Computed substitution energy, distance to the site's neighbours and maximum gap near the Fermi level of gold-doped crystals that contain sulfur

The substitution energy, distance to the site's neighbours and maximum gap near the Fermi level shown here for 7 gold-doped crystals that contain sulfur were obtained by calculation, with PBE as the method and VASP as the program.

```
crystal  crystal structure                                                               defect  substitution energy (eV)  mean distance to neighbours (Å)  max. gap near the Fermi level (eV)
MgHgS2               P-4m2                                           Au-doped, cell of 32 atoms                     1.372                           2.5044                                 0.8
HgSO4                    –                                    Au-doped, sheet, cell of 24 atoms                     1.691                           2.3263                                 1.4
Mg2ZnS3               Immm                                           Au-doped, cell of 30 atoms                     1.950                           2.6791                                 0.5
CdZnS2               P-4m2  Au-doped, −1.5% biaxial strain in the (001) plane, cell of 32 atoms                     2.194                           2.4905                                 1.0
Cd2SeS                P3m1                                           Au-doped, cell of 36 atoms                     2.320                           2.5559                                 0.5
ZnS                 P6_3mc                                           Au-doped, cell of 32 atoms                     2.608                           2.4633                                 1.5
Mg2SnS4               Pnma                                           Au-doped, cell of 28 atoms                     3.906                           2.7044                                 0.5
```

No crystal in the table exceeds Au-doped Mg2SnS4 in distance to the site's neighbours, which reaches 2.7044 Å there, and none falls below Au-doped HgSO4, at 2.3263 Å. There is an inverse tendency here: a larger maximum gap near the Fermi level usually comes with a smaller distance to the site's neighbours. One exception is Au-doped ZnS compared with Au-doped HgSO4. Although the maximum gap near the Fermi level of Au-doped ZnS is larger, at 1.5 eV against 1.4 eV, its distance to the site's neighbours of 2.4633 Å is larger than the 2.3263 Å of Au-doped HgSO4. Grouping by whether they contain magnesium, we find a mean distance to the site's neighbours of 2.6293 Å for the 3 that do and 2.4590 Å for those that do not.